# Maximum atomic spin moment and band gap across a set of sheets that contain bromine

The table summarizes HSEsol results from VASP for the maximum atomic spin moment and band gap of 6 sheets that contain bromine. All calculations start from structures that had already been relaxed with PBEsol.

```
crystal	max. spin moment of an atom (μB)	band gap (eV)
LaNdBr4	3.5	0.0
Cr2IBr5	3.1	2.8
CrBr3	3.0	3.2
CrBr2Cl	3.0	3.4
Cr2Br3Cl3	3.0	3.5
Cr2BrCl5	3.0	3.7
```

In this set the band gap and the maximum atomic spin moment pull in opposite directions: where the band gap is larger, the maximum atomic spin moment is mostly smaller.